Calculations with N12 in VASP 6.6.1 gave the density, volume per atom and band gap of 12 crystals that contain zinc, which are collected in the table below.

| crystal | structure | density (g/cm³) | volume per atom (Å³) | band gap (eV) |
|---|---|---|---|---|
| ZnCu2GeS4 | I-42m | 4.481 | 18.22 | 0.9 |
| ZnWO4 | P2/c | 7.963 | 10.89 | 3.1 |
| Zn2SeS | I-42d | 4.828 | 20.79 | 2.0 |
| Zn2Sn2As3P | C2 | 5.340 | 24.25 | 0.2 |
| ZnTe | wurtzite | 5.674 | 28.24 | 1.3 |
| ZnSnP2 | I-42d | 4.622 | 22.10 | 1.2 |
| ZnSnSbP | Cc | 5.329 | 26.24 | 0.3 |
| HfTiZn2O6 | R3 | 7.061 | 10.66 | 3.1 |
| Cu2ZnSnS4 | I-42m | 4.682 | 19.48 | 0.4 |
| BaZn3O4 | Cmmm | 5.346 | 15.43 | 0.6 |
| MgZnS2 | R-3m | 2.872 | 22.23 | 2.1 |
| Zn2Si2As3P | C2 | 4.516 | 20.35 | 1.3 |

- Knowing the volume per atom of a crystal in this table gave little indication of its density.
- For each crystal, the mean atomic mass in u was divided by the volume per atom in Å³, and the result was multiplied by 1.6605 to express the density in g/cm³.
- No crystal in the table exceeded ZnWO4 in density (7.963 g/cm³), and none fell below MgZnS2 (2.872 g/cm³).
- A mean density of 6.790 g/cm³ was found for the 3 crystals that contain oxygen, against 4.705 g/cm³ for the rest.